## Density of states near the Fermi level, outward shift of the neighbours and maximum shift of a host atom across aluminium vacancies

Below you'll find 7 aluminium vacancies with their density of states near the Fermi level, outward shift of the neighbours and maximum shift of a host atom. These are calculated values. The method was r2SCAN+rVV10, run in the unnamed code.

```
crystal      crystal structure                                                      defect  DOS within 0.4 eV of the Fermi level (states/eV per atom)  mean outward shift of neighbours (Å)  max. shift of a host atom (Å)
Al4CoIr2                  R-3m                 Al vacancy (11-fold site), cell of 27 atoms                                                      0.531                                 −0.01                           0.10
TiNbAl6                   C2/m  Al vacancy (next to 8 Al, 3 Nb and 1 Ti), cell of 23 atoms                                                      0.466                                 −0.04                           0.13
Al5Co4Pt                P4/mmm                  Al vacancy (site 1 of 3), cell of 39 atoms                                                      0.384                                 −0.04                           0.08
Al5NiCu                    R3m                  Al vacancy (site 3 of 5), cell of 27 atoms                                                      0.379                                 −0.02                           0.04
TiAl6Mo                   C2/m  Al vacancy (next to 8 Al, 2 Mo and 2 Ti), cell of 23 atoms                                                      0.358                                 −0.02                           0.10
Al3GaIn2As6               C2/m                  Al vacancy (site 2 of 2), cell of 35 atoms                                                      0.216                                 −0.10                           0.74
Al5Mo                     R-3c       Al vacancy (next to 10 Al and 2 Mo), cell of 47 atoms                                                      0.192                                 −0.06                           0.18
```

The Al vacancy in Al3GaIn2As6 has the largest maximum shift of a host atom in the table, at 0.74 Å. The Al vacancy in Al5NiCu has the smallest, at 0.04 Å. Crystals with a larger maximum shift of a host atom mostly have a smaller outward shift of the neighbours. It is a tendency, not a strict rule. Against this, the Al vacancy in Al4CoIr2 has a larger maximum shift of a host atom than the Al vacancy in Al5Co4Pt (0.10 Å against 0.08 Å). Its outward shift of the neighbours, −0.01 Å, is larger than that of the Al vacancy in Al5Co4Pt, −0.04 Å.